### Calculated band gaps of crystals that contain indium

For 12 crystals that contain indium, the table gives the band gaps as we calculate them with PBE, using ABINIT. Before these calculations, PBEsol relaxes all crystal structures. The mean atomic mass does not come from the calculations: it follows from the formula.

```
crystal      structure  mean atomic mass (u)  band gap (eV)
In2SiSnO7           Cm                  44.4          2.080
InAlN2          P4/mmm                  42.5          1.227
InP           wurtzite                  72.9          0.717
YSc2InN4         I-4m2                  43.7          0.757
Ga3InAs2P2          Pm                  67.0          0.617
Sc3InN4           Cmmm                  38.2          0.784
YScAl2In2N6       P3m1                  41.8          1.472
InBi              R-3m                 161.9          0.000
InAlSb2           P3m1                  96.3          0.443
Al2In2As3P        Amm2                  67.4          0.883
AlInB2N4           R3m                  27.4          0.922
In2BP3            P3m1                  55.6          0.000
```

In2SiSnO7 and YSc2InN4 have nearly the same mean atomic mass (44.4 u and 43.7 u), but clearly different values of band gap: 2.080 eV and 0.757 eV. As a tendency, the table pairs a higher mean atomic mass with a smaller band gap. In2SiSnO7 and Sc3InN4 go against this tendency: In2SiSnO7 has the higher mean atomic mass (44.4 u against 38.2 u), yet its band gap is larger, 2.080 eV against 0.784 eV.